Consider the 7 crystals of space group P-3m1 in the table below, whose degree of spin polarisation near the Fermi level, maximum atomic spin moment and Fermi velocity have been obtained from PBE calculations run in FLEUR MaX-R8.1. The crystal structures used here had been relaxed beforehand with another method, PBEsol.

```
crystal  degree of spin polarisation (%)  max. spin moment of an atom (μB)  mean Fermi velocity (×10⁵ m/s)
MnZnTe2                              0.6                               4.0                             4.1
MnCdTe2                              5.5                               4.1                             3.8
NbMnP2                               6.2                               1.8                             3.3
MnHgTe2                             17.7                               2.7                             3.7
CrFeBi2                             46.5                               2.9                             2.7
NiPt                                72.8                               0.8                             2.3
CrFeTe2                             74.7                               3.0                             3.9
```

There is a general tendency for the Fermi velocity to be higher in crystals whose maximum atomic spin moment is larger, even if not every pair follows it. One exception is MnCdTe2 compared with MnZnTe2. Its maximum atomic spin moment of 4.1 μB exceeds the 4.0 μB of MnZnTe2, while its Fermi velocity of 3.8 ×10⁵ m/s is lower than the 4.1 ×10⁵ m/s of MnZnTe2.